# Density of states near the Fermi level, net spin moment per atom and work function of films that contain nickel from calculation

Calculations with LDA in SIESTA 5.4.2 supply the density of states near the Fermi level, net spin moment per atom and work function of 6 films that contain nickel, and the table collects the results. It should be kept in mind that the geometries come from a prior relaxation with PBE.

```
crystal,crystal structure,film,DOS within 0.2 eV of the Fermi level (states/eV per atom),net moment per atom (μB),work function (eV)
NiPt(110),P4/mmm,15.4 Å,1.7,0.502,5.4
FeCoNi(100),I4mm,6.2 Å,1.1,1.724,4.4
Ni2Au(100),C2/m,6.5 Å,1.7,0.396,5.3
Ni2Pd(101),I4/mmm,7.7 Å,1.9,0.584,4.8
Ni2Cu(11-20),CdI2 type,6.3 Å,1.6,0.403,4.5
MnFeNi2(100),I-4m2,7.1 Å,1.1,1.923,4.2
```

As a tendency, the crystals whose work function is larger show a smaller net spin moment per atom, even if a few do not fit. A counterexample is provided by NiPt(110), whose work function of 5.4 eV is larger than the 5.3 eV of Ni2Au(100), while its net spin moment per atom (0.502 μB) is nevertheless larger than the 0.396 μB of Ni2Au(100). The net spin moment per atom ranges from 0.396 μB for Ni2Au(100) up to 1.923 μB for MnFeNi2(100), so these two crystals mark the smallest and the largest net spin moment per atom in the table.